Calculated mean nearest-neighbour distance and surface energy of films with (001) faces that contain oxygen

For 8 films with (001) faces that contain oxygen, the mean nearest-neighbour distance and surface energy were calculated in SevenNet with SevenNet-l3i5. The results are tabulated here.

| crystal | crystal structure | film | mean nearest-neighbour distance (Å) | surface energy (J/m²) |
|---|---|---|---|---|
| MgZr2O5(001) | Cmcm | 10.4 Å | 2.00 | 1.36 |
| ZnSnO3(001) | C2/m | 15.1 Å | 1.99 | 0.78 |
| GdNbO4(001) | I4_1/a | 8.3 Å | 1.96 | 0.72 |
| TaNO(001) | P2_1/c | 7.6 Å | 1.94 | 1.36 |
| RhO2(001) | rutile | 7.8 Å | 1.90 | 1.61 |
| ZnWO4(001) | P2/c | 10.0 Å | 1.88 | 0.91 |
| GeSnO4(001) | I4_1/a | 8.2 Å | 1.85 | 0.50 |
| SiGeO4(001) | P-42_1m | 11.2 Å | 1.81 | 2.27 |

No trend links the mean nearest-neighbour distance to the surface energy among the listed crystals. For MgZr2O5(001) the mean nearest-neighbour distance is 2.00 Å, the largest mean nearest-neighbour distance listed. For SiGeO4(001) it is 1.81 Å, the smallest mean nearest-neighbour distance listed.